For this screening we calculated the density and formation energy of 14 crystals of three elements using rVV10 as implemented in VASP, and the results are collected in the table.

```
crystal	structure	density (g/cm³)	formation energy (eV/atom)
W3MoO8	P-6m2	9.1	-2.0164
MgSn3O4	Amm2	5.0	-1.7063
ZrSeS	Cm	4.5	-1.5000
AlBN2	Amm2	2.5	-0.8931
GaSBr	Pmmn	4.3	-0.7774
MgAsSe3	R-3	4.4	-0.4715
GeSnSe2	Pmc2_1	5.4	-0.3582
TiMoTe4	P-6m2	6.6	-0.3397
Ge4Se3S	Pm	4.8	-0.2973
Mn2PI	P3m1	4.6	-0.1017
Ga4BiSb3	I4mm	6.5	0.0352
ReMoTe4	P-6m2	8.1	0.0482
GeSiC2	P-6m2	3.3	0.5369
GaBSb2	P-6m2	4.7	0.8760
```

There is no clear link between the density and the formation energy in these results.